### Computed volume per atom, density and maximum zone-centre phonon frequency without LO shift for crystals of two elements

Below are the volume per atom, density and maximum zone-centre phonon frequency without LO shift of 18 crystals of two elements, obtained from SevenNet-0+D3(BJ) calculations in SevenNet 0.13.0.

| crystal | structure | volume per atom (Å³) | density (g/cm³) | max. phonon at Γ, no LO shift (cm⁻¹) |
|---|---|---|---|---|
| Al2O3 | R-3c | 8.6 | 3.939 | 737 |
| H4C5 | P2_1/c | 9.0 | 1.317 | 3088 |
| Si3N4 | I-43d | 9.6 | 3.480 | 939 |
| MoO2 | R3m | 11.9 | 5.974 | 780 |
| Cu2O | Pn-3m | 12.6 | 6.270 | 615 |
| Sn3N4 | I-43d | 15.1 | 6.479 | 672 |
| SiO2 | P6_322 | 15.7 | 2.121 | 1231 |
| TaAs | I4_1md | 17.1 | 12.459 | 228 |
| GaS | R-3m | 21.7 | 3.902 | 337 |
| ZrSe2 | CdI2 type | 24.2 | 5.690 | 246 |
| Au2S | Pn-3m | 24.3 | 9.692 | 376 |
| AlSe | C2/m | 25.0 | 3.520 | 443 |
| Mg3Sb2 | P-3m1 | 25.3 | 4.154 | 222 |
| ZnTe | P6_422 | 25.3 | 6.324 | 179 |
| InP | zinc blende | 25.5 | 4.741 | 278 |
| Ca2Si | Pnma | 26.3 | 2.280 | 251 |
| InS | P6_3/mmc | 26.3 | 4.634 | 307 |
| AsI3 | R-3 | 37.7 | 5.014 | 184 |

The lowest maximum zone-centre phonon frequency without LO shift, 179 cm⁻¹, belongs to ZnTe, and the highest, 3088 cm⁻¹, to H4C5. The maximum zone-centre phonon frequency without LO shift broadly decreases as the volume per atom increases across the table. Compared with TaAs, AlSe has a larger volume per atom (25.0 Å³ against 17.1 Å³) but a higher maximum zone-centre phonon frequency without LO shift (443 cm⁻¹ against 228 cm⁻¹), contrary to the trend.